Computed elastic constant C33, formation energy and elastic constant C12 of selected crystals that contain silicon

This table contains 8 crystals that contain silicon together with their elastic constant C33, formation energy and elastic constant C12, each calculated with PET-OMat-S as implemented in UPET.

```
crystal      structure  C33 (GPa)  formation energy (eV/atom)  C12 (GPa)
NbSiC2             R3m      381.1                       0.130     107.31
Si6SnC7          I-4m2      343.6                      -0.064      21.16
Ag2HgSiTe4       I-42m       49.0                      -0.115      32.09
CuRuSi2         P4/mmm      123.5                      -0.149     122.86
Co2PtSi3        P4/mmm      231.3                      -0.312     162.44
HfNbSi2           R-3m      160.0                      -0.403      87.85
CoNi2PtSi8        P4mm      196.0                      -0.404      94.24
ZrCo6Si2Ge4      P-6m2      447.2                      -0.429      96.38
```

Among the listed crystals, the formation energy is highest for NbSiC2 (0.130 eV/atom) and lowest for ZrCo6Si2Ge4 (-0.429 eV/atom). The data give no indication of a systematic dependence of the formation energy on the elastic constant C12. Averaged over the 3 crystals that contain cobalt, the formation energy is -0.382 eV/atom, while the other crystals give a mean of -0.120 eV/atom.

The calculations give no information on the synthesizability of all of these crystals. Several exist only as computed structures.